Collected here are the mean nearest-neighbour distance and surface energy of 7 films with (110) faces that contain nickel. None of the values is taken from experiment, since each was obtained in a PET-OMat-S calculation with UPET.

```
crystal           crystal structure   film  mean nearest-neighbour distance (Å)  surface energy (J/m²)
CoNiSiGe(110)                  P4mm  6.6 Å                                2.344                   0.95
Ti3Co2NiSi3(110)               Amm2  5.2 Å                                2.329                   2.44
Al2CoNi(110)                   Pmm2  8.7 Å                                2.420                   1.30
Fe2CoNi(110)                   Pmmm  8.2 Å                                2.454                   2.11
Fe4Ni(110)                     I4/m  4.4 Å                                2.400                   2.56
NiPtSi(110)                   I-4m2  5.9 Å                                2.367                   1.47
FeNi2Pt(110)                   Pmmm  8.5 Å                                2.514                   1.79
```

No evident connection between the mean nearest-neighbour distance and the surface energy can be read from the table. At the upper end of the surface energy values stands Fe4Ni(110) with 2.56 J/m², and at the lower end stands CoNiSiGe(110) with 0.95 J/m².